Data brief: formation energies of crystals that contain germanium

The table lists the formation energies of 14 crystals that contain germanium, calculated with PBE in Quantum ESPRESSO 7.5. The mean atomic mass is not a calculated result but follows from the formula.

```
crystal             mean atomic mass (u)  formation energy (eV/atom)
HfSi2GeO8 (P-1)                    36.27                      -2.448
SiGeO4 (P3)                        27.45                      -2.172
ZrGe2O6 (C222)                     36.94                      -2.117
TiRuGe2O8 (Imm2)                   35.18                      -1.760
TiNiGe (P4/nmm)                    59.73                      -0.625
ZrGeN2 (R-3m)                      47.97                      -0.552
GePb2Se3 (P3m1)                   120.66                      -0.430
Ni3PdSi2Ge2 (Pm)                   60.49                      -0.390
Pt4SiGe (Pmmn)                    146.84                      -0.333
SiGe2PbSe5 (Cm)                    86.16                      -0.204
Ge2Sb2Te5 (P1)                    114.09                      -0.075
SiGe (Pmna)                        50.36                       0.020
Ge3Sn3As8 (R3)                     83.81                       0.146
NiGe (zinc blende)                 65.66                       0.268
```

Where the formation energy is higher, the mean atomic mass is mostly higher too. For SiGe and GePb2Se3 the order is different: SiGe has the higher formation energy (0.020 eV/atom versus -0.430 eV/atom), while its mean atomic mass (50.36 u) is lower than that of GePb2Se3 (120.66 u). Of the entries, 4 contain oxygen. Their mean formation energy is -2.124 eV/atom, compared with -0.217 eV/atom for the others.

Whether each of these crystals can actually be made is not settled by such calculations. Some are known only on paper.